### Calculated values of density and mean nearest-neighbour distance for crystals of three elements

We calculated the density and mean nearest-neighbour distance of 12 crystals of three elements with SevenNet-0 as implemented in SevenNet 0.13.0, and the values are collected in the table. The mean atomic mass was not calculated but followed directly from the formula of each crystal.

| crystal | structure | density (g/cm³) | mean atomic mass (u) | mean nearest-neighbour distance (Å) |
|---|---|---|---|---|
| MnPO4 | Cmcm | 3.66 | 25 | 1.607 |
| HfGeO4 | P2_1 | 3.40 | 53 | 1.779 |
| ZrAl2O5 | Cmcm | 4.04 | 28 | 1.904 |
| Ga3As2N | Imm2 | 5.32 | 62 | 2.181 |
| K2LiF6 | P-62m | 2.52 | 22 | 2.375 |
| HfCu2P2 | P-3m1 | 7.93 | 74 | 2.388 |
| AlGa2As3 | I-4m2 | 4.57 | 65 | 2.484 |
| SiGeSn | Cm | 4.64 | 73 | 2.497 |
| ZnCd3Se4 | P-43m | 5.27 | 90 | 2.577 |
| Mg6TeSe5 | P3m1 | 3.29 | 56 | 2.613 |
| Pb6Se5O | C2/m | 7.99 | 138 | 2.853 |
| SnPb3Te4 | P4/mmm | 7.46 | 156 | 3.244 |

Among these crystals, the mean nearest-neighbour distance reached its maximum of 3.244 Å for SnPb3Te4 and its minimum of 1.607 Å for MnPO4. A tendency was seen for the mean atomic mass to be higher in crystals with a larger mean nearest-neighbour distance. For Mg6TeSe5 and HfCu2P2, the relation was reversed: Mg6TeSe5 had the larger mean nearest-neighbour distance (2.613 Å, compared with 2.388 Å), yet its mean atomic mass (56 u) was lower than that of HfCu2P2 (74 u).